Calculated minimum direct gaps for crystals that contain molybdenum

The minimum direct gaps tabulated here were calculated for 6 crystals that contain molybdenum. The calculations used PBE and were run in Elk. Prior to these calculations, all structures had been relaxed using rVV10. The column for mean atomic mass follows from each formula alone and is independent of the calculations.

| crystal | structure | minimum direct gap (eV) | mean atomic mass (u) |
|---|---|---|---|
| WMoTe4 | P-6m2 | 0.82 | 131.70 |
| MoTe2 | P6_3/mmc | 0.91 | 117.05 |
| MoTe2 | R3m | 0.99 | 117.05 |
| WMoSe4 | P-6m2 | 1.16 | 99.28 |
| MoSe2 | P6_3/mmc | 1.31 | 84.63 |
| MoS2 | P6_3/mmc | 1.55 | 53.36 |

Taken as a whole, the table suggests that a lower mean atomic mass usually accompanies a larger minimum direct gap. Among the crystals that contain tellurium, 3 in all, the mean minimum direct gap comes to 0.91 eV, whereas the other entries give a mean of 1.34 eV.

In terms of minimum direct gap, MoS2 (1.55 eV) and WMoTe4 (0.82 eV) mark the two ends of the range. Moving down the group within the series MoS2 1.55 eV, MoSe2 1.31 eV, MoTe2 (P6_3/mmc) 0.91 eV, the minimum direct gap goes down each time.